A table of effective electron mass and band gap for crystals that contain cadmium

We calculated the effective electron mass and band gap for 7 crystals that contain cadmium and collected the results in the table below. The method was LDA, and the program was GPAW. The structures used here came from an earlier relaxation with rev-vdW-DF2. The column with the mean atomic mass was taken from the formulas, not from the calculations.

```
crystal,structure,mean atomic mass (u),electron mass (mₑ),band gap (eV)
CdSnI3Br,Cm,115.3,0.541,1.5
CdSn3O4,P4mm,66.6,0.938,0.4
CdSnIBr3,Cm,99.6,0.536,1.9
CdPb3O4,P4mm,99.8,0.490,1.3
CdSnF4,R-3m,51.2,0.559,2.1
CdSiCl6,R3,44.1,0.601,3.3
Mg2CdSnO4,Pm,43.0,0.637,0.5
```

Looking down the effective electron mass column, we found the largest value for CdSn3O4 (0.938 mₑ) and the smallest for CdPb3O4 (0.490 mₑ). As a rule, a larger effective electron mass went along with a lower mean atomic mass in this table. The rule was a tendency, and it had exceptions. Not all crystals followed this. Compared with CdSiCl6, CdSn3O4 had a larger effective electron mass, 0.938 mₑ against 0.601 mₑ, and still a higher mean atomic mass, 66.6 u against 44.1 u.

It is worth keeping in mind that these calculations said nothing about whether every crystal here can be made. Some are known only on paper.